Calculated distance to the site's neighbours, change in volume per atom and maximum atomic spin moment of point defects in crystals that contain arsenic

The table below lists the distance to the site's neighbours, change in volume per atom and maximum atomic spin moment of 6 point defects in crystals that contain arsenic, all of which were calculated with PBEsol in GPAW 26.7.0.

| crystal | crystal structure | defect | mean distance to neighbours (Å) | change in volume (%) | max. spin moment of an atom (μB) |
|---|---|---|---|---|---|
| NaAsF6 | R-3 | Si-doped, cell of 32 atoms | 1.70 | 1.6 | 0.13 |
| CaCo2As2 | I4/mmm | 25% Cu | 2.38 | 2.0 | 0.75 |
| BaMn2As2 | I4/mmm | Sr-doped, cell of 25 atoms | 3.66 | -1.2 | 3.13 |
| GaAlAs2 | P3m1 | Ti-doped, cell of 36 atoms | 2.48 | 0.5 | 0.61 |
| InAs | zinc blende | 25% Mn | 2.44 | -6.1 | 3.54 |
| K4ZnAs2 | R-3m | Au-doped, cell of 28 atoms | 2.43 | 0.1 | 0.11 |

The change in volume per atom ranges from -6.1 % for InAs with 25% Mn, which has the smallest change in volume per atom, up to 2.0 % for CaCo2As2 with 25% Cu, which has the largest change in volume per atom. Crystals with a larger change in volume per atom tend to have a smaller distance to the site's neighbours, although this is a general tendency and not a strict rule. Not all crystals fit this pattern, as the case of CaCo2As2 with 25% Cu and Si-doped NaAsF6 shows: the change in volume per atom of CaCo2As2 with 25% Cu is larger (2.0 % against 1.6 %), while its distance to the site's neighbours is larger (2.38 Å against 1.70 Å).